**Mean nearest-neighbour distance, density and band gap across crystals that contain oxygen**

The table below collects the mean nearest-neighbour distance, density and band gap for 8 crystals that contain oxygen, computed with PBEsol in VASP.

```
crystal	mean nearest-neighbour distance (Å)	density (g/cm³)	band gap (eV)
La4Se3SO2 (Pmc2_1)	2.5869	5.9	1.720
BaPdO2 (P4/mmm)	2.2236	7.3	0.000
SnPb5O8 (P4_22_12)	2.1393	8.5	1.367
ZrHf5N6O3 (Cm)	2.1018	10.6	1.882
BaNiO2 (Cmcm)	2.0725	6.2	0.309
AgNbO3 (C2/m)	1.9414	5.8	1.690
Ti3AlO6 (R3)	1.9371	4.5	0.000
MgSiO3 (P2_1/c)	1.7006	3.2	4.669
```

There's a trend here: go to a larger mean nearest-neighbour distance and the density tends to be higher too. Take La4Se3SO2 and ZrHf5N6O3, though. The mean nearest-neighbour distance of La4Se3SO2 is larger, 2.5869 Å to 2.1018 Å, but its density, at 5.9 g/cm³, is lower than the 10.6 g/cm³ of ZrHf5N6O3.